Crystals that contain niobium and their calculated elastic constant C44 and bulk modulus

This table gives the elastic constant C44 and bulk modulus of 18 crystals that contain niobium as calculated with MACE-MPA-0 in MACE.

```
crystal                C44 (GPa)  bulk modulus (GPa)
ScNbBr2N2 (P-6m2)            4.2                61.0
Nb15Al (Pm-3m)               7.5               163.8
NbSn3S8 (R-3m)              17.6                40.2
Nb2Co3Ag (R-3m)             49.1               181.8
NbCoPb (half-Heusler)       57.8               171.7
NbAl2Pt (I-4m2)             61.6               187.9
NbIr2Mo5 (P-4m2)            63.7               227.3
TiTa3Nb4C4 (P3m1)           64.2               241.0
Nb3Ni4 (I4/mmm)             81.7               159.2
ZrNbC2 (P-3m1)              85.8               239.2
TaNbGa2Fe4 (R-3m)           88.0               218.3
ZrTi3NbN5 (I4mm)            91.3               258.4
HfTaNb2C4 (P-6m2)          108.7               278.2
NbAl5Ni2 (I4/mmm)          110.5               149.7
Nb3W2Mo (P3m1)             111.8               270.1
Zr4Nb2CN5 (P-3m1)          133.5               288.0
TaNb3C4 (Pm-3m)            153.6               348.9
TaNbWP3 (P3m1)             155.8               226.2
```

In most pairs of crystals, the one with the higher bulk modulus also has the higher elastic constant C44. Compare NbIr2Mo5 with NbAl5Ni2: although NbIr2Mo5 has the higher bulk modulus, 227.3 GPa as opposed to 149.7 GPa, its elastic constant C44 (63.7 GPa) is lower than that of NbAl5Ni2 (110.5 GPa). No crystal here exceeds TaNbWP3 in elastic constant C44, which reaches 155.8 GPa, and none falls below ScNbBr2N2, which comes to 4.2 GPa.